Results for crystals that contain bromine: minimum direct gaps

We calculate minimum direct gaps for 7 crystals that contain bromine with LDA, using GPAW, and list them below. The geometries are those relaxed beforehand with PBE+D3(BJ). The calculations do not produce the mean atomic mass. The formula determines it.

| crystal | mean atomic mass (u) | minimum direct gap (eV) |
|---|---|---|
| SnBr2F2 (Cmmm) | 63.3 | 1.05 |
| LuScBr2O2 (P4mm) | 68.6 | 3.60 |
| InAuBr4 (C2/m) | 105.2 | 0.37 |
| AlCuBr4 (Cmmm) | 68.4 | 0.30 |
| BiBr3 (P-31m) | 112.2 | 2.41 |
| Zr2Br3Cl5 (P1) | 59.9 | 2.97 |
| TaSbBr8 (P2/m) | 94.2 | 0.40 |

The largest minimum direct gap belongs to LuScBr2O2 (3.60 eV), the smallest to AlCuBr4 (0.30 eV). The table shows no consistent connection between minimum direct gap and mean atomic mass.